**Substitution energy and density of states near the Fermi level of point defects in crystals that contain zinc**

The table lists the substitution energy and density of states near the Fermi level of 6 point defects in crystals that contain zinc. All values were calculated with PBEsol in GPAW.

```
crystal     crystal structure                                                               defect  substitution energy (eV)  DOS within 0.4 eV of the Fermi level (states/eV per atom)
ZnSiP2                    R3m                                            O-doped, cell of 28 atoms                     −2.64                                                       0.14
Li2ZnPd4Sn               R-3m                                           In-doped, cell of 32 atoms                     −0.25                                                       0.38
LuZnInNi                F-43m                                           Cu-doped, cell of 32 atoms                     −0.02                                                       0.46
ZnCu                     R-3m  Hf-doped, +1.5% biaxial strain in the (111) plane, cell of 32 atoms                      0.65                                                       0.34
ZnAl2                   P-3m1                                           In-doped, cell of 24 atoms                      0.70                                                       0.38
Zn                        fcc                                           Bi-doped, cell of 27 atoms                      1.29                                                       0.27
```

Bi-doped Zn has the highest substitution energy in the table, at 1.29 eV. O-doped ZnSiP2 has the lowest substitution energy, at −2.64 eV. Looking at the density of states near the Fermi level and the substitution energy together, we find no clear relation between them. The defect energies are for neutral defects. Atoms are exchanged with the pure elements.